The table below lists the distance to the site's neighbours and change in volume per atom of 14 point defects in crystals that contain oxygen. All values were calculated with PET-OMat-S in UPET 0.3.1.

```
crystal     crystal structure                                             defect  mean distance to neighbours (Å)  change in volume (%)
SiO2                    I-42d                         Ge-doped, cell of 24 atoms                           1.7480                   0.3
MgZn3O4                    Pm                                           16.7% Al                           1.8208                   0.1
LiIO3                    P6_3                          W-doped, cell of 30 atoms                           1.8220                   3.9
AlGaO3                    R-3                         Co-doped, cell of 40 atoms                           1.9726                  -0.8
YScSi2O7                   C2                         Sb-doped, cell of 33 atoms                           1.9784                   3.2
Ba2ScNbO6               Fm-3m                                           14.3% Ti                           2.0162                  -0.5
LaAlO3                   R-3c                                             25% Ru                           2.0429                   3.6
BaSrTi2O6                Amm2                         Zr-doped, cell of 30 atoms                           2.0957                   2.4
ZnCdO2                   P3m1  5.56% N, −2.4% biaxial strain in the (0001) plane                           2.1015                   0.2
Li2TaNbO6                  R3                         Ni-doped, cell of 40 atoms                           2.1065                  -0.4
TaNO                   P2_1/c                          C-doped, cell of 24 atoms                           2.1197                   0.6
MnGeO3                    R-3                         Ga-doped, cell of 40 atoms                           2.1248                  -1.0
Ba3ZrHf2O9             P4/mmm                         Bi-doped, cell of 30 atoms                           2.2501                   2.7
SnO2                   rutile                                           6.25% Na                           2.2530                   1.6
```

Of the crystals in the table, SnO2 with 6.25% Na had the largest distance to the site's neighbours, at 2.2530 Å, and Ge-doped SiO2 the smallest, at 1.7480 Å. Within this set of crystals, the distance to the site's neighbours and the change in volume per atom showed no clear connection. The distance to the site's neighbours was almost equal for Co-doped AlGaO3 (1.9726 Å) and Sb-doped YScSi2O7 (1.9784 Å), whereas the change in volume per atom was -0.8 % for the former and 3.2 % for the latter.